For each of 7 crystals of space group Pm-3m, the formation energy, volume per atom, density and density of states near the Fermi level were calculated with AM05 in Quantum ESPRESSO and entered in the table below.

```
crystal   formation energy (eV/atom)  volume per atom (Å³)  density (g/cm³)  DOS within 0.2 eV of the Fermi level (states/eV per atom)
Zn4TeSe3                      -0.302                 19.45             6.68                                                       0.38
Cd4TeSe3                      -0.385                 23.60             7.16                                                       0.30
Sc3GeSn                       -0.419                 24.36             4.45                                                       0.57
Sc3SnC                        -0.840                 18.03             4.89                                                       0.48
Hf3CdN4                       -1.229                 11.73            12.45                                                       0.16
Hf3CuN4                       -1.323                 11.00            12.37                                                       0.29
MgHf3N4                       -1.709                 11.11            11.50                                                       0.15
```

- The formation energy and the volume per atom broadly go together: crystals whose formation energy is higher mostly have a larger volume per atom.
- A departure from this is found for Zn4TeSe3 and Sc3GeSn. Although the formation energy of Zn4TeSe3 is higher (-0.302 eV/atom versus -0.419 eV/atom), its volume per atom is smaller (19.45 Å³ versus 24.36 Å³).
- No crystal in the table exceeds Sc3GeSn in volume per atom (24.36 Å³), and none falls below Hf3CuN4 (11.00 Å³).
- For the 3 crystals that contain nitrogen, the mean volume per atom comes to 11.28 Å³. The remaining crystals average 21.36 Å³.